# Exercise: formation energies for a set of crystals of space group I4/m that contain silver

We calculated the formation energies for 11 crystals of space group I4/m that contain silver with PBEsol in VASP. The results are given in the table. The mean atomic mass needed no calculation of the kind described above, since it followed from the formula alone.

<table>
<tr><th>crystal</th><th>formation energy (eV/atom)</th><th>mean atomic mass (u)</th></tr>
<tr><td>Ag4TeS5</td><td>−0.0297</td><td>71.9</td></tr>
<tr><td>Ag4Mo</td><td>0.4942</td><td>105.5</td></tr>
<tr><td>CoAg4</td><td>0.2782</td><td>98.1</td></tr>
<tr><td>ScAg4</td><td>−0.2306</td><td>95.3</td></tr>
<tr><td>Ba2AgSbO6</td><td>−1.8353</td><td>60.0</td></tr>
<tr><td>TaAg4</td><td>0.3285</td><td>122.5</td></tr>
<tr><td>Ag4TeSe5</td><td>−0.0520</td><td>95.4</td></tr>
<tr><td>Ag4Ru</td><td>0.4285</td><td>106.5</td></tr>
<tr><td>NbAg4</td><td>0.2779</td><td>104.9</td></tr>
<tr><td>Ag4Rh</td><td>0.1600</td><td>106.9</td></tr>
<tr><td>NiAg4</td><td>0.1386</td><td>98.0</td></tr>
</table>

As a rule, though not without exceptions, the crystals with the higher formation energy were also those with the higher mean atomic mass. This did not hold for Ag4Mo and TaAg4. Although the formation energy was higher for Ag4Mo (0.4942 eV/atom) than for TaAg4 (0.3285 eV/atom), the mean atomic mass of Ag4Mo (105.5 u) was lower than that of TaAg4 (122.5 u). The comparison of CoAg4 and Ag4Rh gave a further exception. For CoAg4 the formation energy came out higher, at 0.2782 eV/atom against 0.1600 eV/atom, and the mean atomic mass came out lower, at 98.1 u against 106.9 u. The formation energy was highest for Ag4Mo and lowest for Ba2AgSbO6, with values of 0.4942 eV/atom and −1.8353 eV/atom.